# Crystals of three elements: density, band gap and mean nearest-neighbour distance

The table lists density, band gap and mean nearest-neighbour distance for 9 crystals of three elements, calculated with PBEsol+D3 in SIESTA. Mean atomic masses follow from the chemical formulas and are not results of the calculations.

| crystal | mean atomic mass (u) | density (g/cm³) | band gap (eV) | mean nearest-neighbour distance (Å) |
|---|---|---|---|---|
| GaInAs2 (R3m) | 83.6 | 5.446 | 0.00 | 2.503 |
| ZnCd5O6 (P-3m1) | 60.3 | 8.160 | 0.00 | 2.293 |
| In5As2P3 (R3m) | 81.7 | 5.119 | 0.18 | 2.569 |
| GaBAs2 (R3m) | 57.6 | 5.281 | 0.47 | 2.180 |
| AlBP2 (P-4m2) | 24.9 | 2.627 | 0.54 | 2.114 |
| Cd2SeS (P3m1) | 84.0 | 5.350 | 0.85 | 2.551 |
| GaBN2 (P-4m2) | 27.1 | 5.373 | 3.04 | 1.705 |
| MgCdCl4 (C2/m) | 46.4 | 3.407 | 3.96 | 2.538 |
| CaHF (half-Heusler) | 20.0 | 2.573 | 4.57 | 2.327 |

Crystals with a larger band gap mostly have a lower density. GaBN2 departs from this. Its band gap is larger than that of In5As2P3 (3.04 eV against 0.18 eV), yet its density is higher (5.373 g/cm³ against 5.119 g/cm³). Of the crystals listed, ZnCd5O6 has the highest density (8.160 g/cm³) and CaHF the lowest density (2.573 g/cm³).